**Crystals of space group Fm-3m and their volume per atom and density**

We calculated the volume per atom and density of 16 crystals of space group Fm-3m with PBE, using VASP 6.6.1, and the results are listed below. We list the mean atomic mass for reference. It is obtained from the formula alone.

| crystal | mean atomic mass (u) | volume per atom (Å³) | density (g/cm³) |
|---|---|---|---|
| Rb2MgGaC6N6 | 26 | 20.3 | 2.15 |
| CaTi6 | 47 | 20.6 | 3.76 |
| PdB6 | 24 | 10.7 | 3.78 |
| La3N | 108 | 23.2 | 7.69 |
| Ba7B | 122 | 68.1 | 2.96 |
| B6N | 11 | 7.4 | 2.51 |
| Be6S | 12 | 13.4 | 1.52 |
| BaRhH6 | 31 | 17.8 | 2.88 |
| Tl2B6Te | 67 | 16.0 | 6.94 |
| PdB3 | 35 | 9.0 | 6.41 |
| Ag | 108 | 21.6 | 8.30 |
| WB12 | 24 | 10.3 | 3.90 |
| ScW3 | 149 | 17.0 | 14.57 |
| AlC3 | 16 | 8.7 | 3.01 |
| NbRu3 | 99 | 15.1 | 10.90 |
| OsH6 | 28 | 6.6 | 7.08 |

On the whole, a higher mean atomic mass goes with a larger volume per atom in this table. Expect some exceptions. Compare OsH6 with Be6S: OsH6 has a higher mean atomic mass (28 u versus 12 u), and still its volume per atom of 6.6 Å³ is smaller than the 13.4 Å³ of Be6S.

Likewise, NbRu3 and Rb2MgGaC6N6 do not follow the pattern. Although the mean atomic mass of NbRu3 (99 u) is higher than that of Rb2MgGaC6N6 (26 u), the volume per atom of NbRu3 (15.1 Å³) is smaller than that of Rb2MgGaC6N6 (20.3 Å³). Ba7B comes out on top in volume per atom, at 68.1 Å³, while OsH6 sits at the bottom with 6.6 Å³.